Each row holds one of 10 films with (11-20) faces. The columns give the net spin moment per atom and ionisation energy, calculated with PBEsol in VASP.

```
crystal	crystal structure	film	net moment per atom (μB)	ionisation energy (eV)
CoAs2O6(11-20)	P-31m	7.2 Å	0.3	6.2
Gd2SeO2(11-20)	P-3m1	7.7 Å	2.8	4.3
CrCdTeS(11-20)	P3m1	3.8 Å	1.0	4.3
MnZnSe2(11-20)	P3m1	8.1 Å	1.2	5.0
Mg3Zn5Ni2O10(11-20)	–	8 Å, Ni at the surface	0.2	5.2
LaGdO3(11-20)	P3m1	5.7 Å	1.4	3.7
LiCrPBr(11-20)	P3m1	7.0 Å	0.8	4.6
NaPrS2(11-20)	R-3m	4.1 Å	0.5	3.6
EuZn2AsP(11-20)	P3m1	4.1 Å	1.4	3.4
NiP2O6(11-20)	P-31m	6.7 Å	0.2	7.0
```

Crystals with a larger net spin moment per atom mostly have a lower ionisation energy. This is a tendency, and exceptions occur. MnZnSe2(11-20) and NaPrS2(11-20) go against this tendency. MnZnSe2(11-20) has the larger net spin moment per atom of the two (1.2 μB against 0.5 μB). Yet its ionisation energy is higher (5.0 eV against 3.6 eV).